Below are minimum direct gaps of 14 crystals of space group Cm that contain phosphorus. None of the values is measured. They were computed in VASP with G0W0@PBE. Structure relaxation used a different method: r2SCAN. Mean atomic mass comes from the chemical formula, not from the calculations.

| crystal | minimum direct gap (eV) | mean atomic mass (u) |
|---|---|---|
| In3AsP2 | 0.77 | 80 |
| In4AsP3 | 0.86 | 78 |
| Al5GaSb2P4 | 1.41 | 48 |
| Al4SbP3 | 1.49 | 40 |
| AlIn3P4 | 1.73 | 62 |
| AlGa3As3P | 1.77 | 61 |
| Ga2AsP | 1.92 | 61 |
| AlGa2InP4 | 1.95 | 51 |
| Al2InAsP2 | 2.30 | 51 |
| Al5GaAs2P4 | 2.39 | 40 |
| Li2AsPS6 | 3.20 | 31 |
| KPTeH2O3 | 5.45 | 31 |
| KPH2SeO3 | 6.62 | 25 |
| KPH2SO3 | 7.45 | 19 |

At the top of the minimum direct gap range is KPH2SO3, with 7.45 eV. At the bottom is In3AsP2, with 0.77 eV. The mean atomic mass and the minimum direct gap tend to move in opposite directions. Crystals with a higher mean atomic mass mostly have a smaller minimum direct gap. Not every pair fits. For Ga2AsP, the mean atomic mass is 61 u, higher than the 48 u of Al5GaSb2P4. Its minimum direct gap of 1.92 eV is larger than the 1.41 eV of Al5GaSb2P4. Mean minimum direct gap: 6.51 eV for the 3 crystals that contain potassium, 1.80 eV for all others.